## Comparing transverse speed of sound and formation energy in crystals of three elements

What the table holds is the transverse speed of sound and formation energy of 13 crystals of three elements, and every value comes from a PBE calculation run in VASP.

| crystal | structure | transverse speed of sound (km/s) | formation energy (eV/atom) |
|---|---|---|---|
| Ti3TlN | Pm-3m | 2.141 | -0.76 |
| YGaO3 | R3c | 3.284 | -2.67 |
| CaZn3O4 | Amm2 | 2.441 | -1.73 |
| Zr3HfN4 | Pm-3m | 4.146 | -1.76 |
| AlAuS2 | P6_3/mmc | 2.278 | -0.73 |
| Mg3Zn2O5 | C2/m | 4.319 | -2.16 |
| InAlN2 | P4/mmm | 4.452 | -0.17 |
| Si2SeS3 | C2 | 2.582 | -0.57 |
| SiGe2C3 | Cm | 5.286 | 0.44 |
| TlHgCl3 | cubic perovskite | 1.244 | -0.73 |
| MgPbO3 | R3c | 2.955 | -1.62 |
| RbHgBr3 | cubic perovskite | 1.278 | -1.03 |
| HfGeO4 | P2/c | 2.753 | -2.51 |

Here the transverse speed of sound doesn't say much about the formation energy, and the two don't line up in any clear way. Nothing in the table has a transverse speed of sound above that of SiGe2C3, 5.286 km/s, or below that of TlHgCl3, 1.244 km/s.